Results for fluorine interstitials: defect formation energy and maximum shift of a host atom

This table contains defect formation energy and maximum shift of a host atom of 11 fluorine interstitials. The values come from PBEsol calculations run in VASP.

```
crystal     crystal structure                            defect  defect formation energy (eV)  max. shift of a host atom (Å)
WMoO6                    P4mm  F interstitial, cell of 33 atoms                         0.739                            0.2
Hf3TiO8                 I-42m  F interstitial, cell of 25 atoms                         0.667                            0.9
ZnCo2S4                spinel  F interstitial, cell of 29 atoms                         0.079                            0.7
InAgSe2                 P-4m2  F interstitial, cell of 33 atoms                        -1.197                            0.3
CdHgSeS                   R3m  F interstitial, cell of 29 atoms                        -1.564                            0.2
GaInSb2                 P-4m2  F interstitial, cell of 33 atoms                        -2.002                            0.0
Si3Sn                    Cmcm  F interstitial, cell of 33 atoms                        -2.055                            1.0
In4AsN3                 P-43m  F interstitial, cell of 33 atoms                        -2.322                            0.1
Mg4PbAs2P2             P4/mmm  F interstitial, cell of 37 atoms                        -2.718                            0.1
Al4BSbAs4                Imm2  F interstitial, cell of 31 atoms                        -3.131                            1.1
AlIn2Sb3                 P3m1  F interstitial, cell of 25 atoms                        -3.203                            0.6
```

Sorting the entries by defect formation energy does not produce any clear trend in maximum shift of a host atom. The defect formation energy ranges from -3.203 eV for the F interstitial in AlIn2Sb3 to 0.739 eV for the F interstitial in WMoO6.

The energies below are for neutral defects and assume that atoms are exchanged with the pure elements.